The table lists 8 films with (100) faces that contain antimony with their surface energy, work function and density of states near the Fermi level, calculated with PBEsol in GPAW 26.7.0.

```
crystal	crystal structure	film	surface energy (J/m²)	work function (eV)	DOS within 0.2 eV of the Fermi level (states/eV per atom)
SbSe3(100)	P4/mmm	8.7 Å	0.12	4.545	0.459
AuSn2Sb2(100)	Aea2	13.1 Å	0.27	4.260	0.359
SnSb(100)	I-4m2	14.9 Å	0.40	4.269	0.529
InAu2Sb(100)	Pmmn	6.6 Å	0.76	4.613	0.339
LaSbTe(100)	P4/nmm	10.9 Å	0.92	4.337	0.445
GaPt2Sb(100)	Pmn2_1	5.7 Å	1.24	4.824	0.564
Mn2Sb(100)	P4/nmm	7.7 Å	1.40	4.316	0.861
TiGaSb(100)	Fdd2	7.9 Å	1.41	4.185	0.844
```

- Of all entries, Mn2Sb(100) has the highest density of states near the Fermi level (0.861 states/eV per atom) and InAu2Sb(100) has the lowest (0.339 states/eV per atom).
- Comparing any two crystals, the one with the higher surface energy usually has the higher density of states near the Fermi level too.
- The tendency does not hold for InAu2Sb(100) and SbSe3(100). Although InAu2Sb(100) has the higher surface energy, 0.76 J/m² compared with 0.12 J/m², its density of states near the Fermi level of 0.339 states/eV per atom is lower than the 0.459 states/eV per atom of SbSe3(100).
- A second case of this kind involves LaSbTe(100) and SnSb(100). Here LaSbTe(100) has the higher surface energy (0.92 J/m² versus 0.40 J/m²), and still the density of states near the Fermi level of LaSbTe(100), 0.445 states/eV per atom, is lower than that of SnSb(100), 0.529 states/eV per atom.